This page collects calculated values of surface energy and mean nearest-neighbour distance for 17 films with (001) faces. All calculations were carried out in UPET 0.3.1 with PET-OMat-S.

```
crystal        crystal structure    film  surface energy (J/m²)  mean nearest-neighbour distance (Å)
Mg2AgSn2(001)           I4_1/amd   5.2 Å                  0.636                               2.8519
ZrSi2(001)                  Cmcm  11.0 Å                  1.524                               2.5506
HfTa2C3(001)                Immm  19.2 Å                  3.333                               2.2259
SiN2(001)                   Pa-3  11.1 Å                  2.056                               1.6104
TbN(001)               rock salt   4.9 Å                  0.886                               2.2493
In(001)                   I4/mmm  20.2 Å                  0.359                               3.3360
Te(001)                    Pm-3m  12.8 Å                  0.053                               3.1217
Fe2Co3(001)               I4/mmm   7.1 Å                  2.572                               2.4064
AuSn4(001)                  Ccce   6.5 Å                  0.391                               2.7426
IrSn4(001)                  Ccce  12.6 Å                  0.755                               2.7017
TiO2(001)               I4_1/amd   9.6 Å                  1.029                               1.9472
Ta(001)                    Pm-3n   3.3 Å                  2.639                               2.5662
MgAl2Cu(001)                Cmcm  14.1 Å                  1.352                               2.5396
SrIn2Pt(001)                Cmcm   8.0 Å                  0.744                               2.8569
Co4Ir(001)                  C2/m   5.4 Å                  2.709                               2.4490
TaNb2(001)                  Fmmm   7.0 Å                  1.967                               2.7917
YNi(001)                    Pnma  10.8 Å                  1.162                               2.6070
```

The surface energy is highest for HfTa2C3(001) and lowest for Te(001), with values of 3.333 J/m² and 0.053 J/m² respectively. Taken as a whole, the entries with a higher surface energy show a smaller mean nearest-neighbour distance in most cases.

The trend does not hold for Ta(001) and TiO2(001). Although the surface energy of Ta(001) is higher (2.639 J/m² compared with 1.029 J/m²), its mean nearest-neighbour distance of 2.5662 Å is larger than the 1.9472 Å of TiO2(001). A further exception is TaNb2(001) compared with TbN(001): the surface energy of TaNb2(001) is higher (1.967 J/m² against 0.886 J/m²), yet its mean nearest-neighbour distance is larger (2.7917 Å against 2.2493 Å).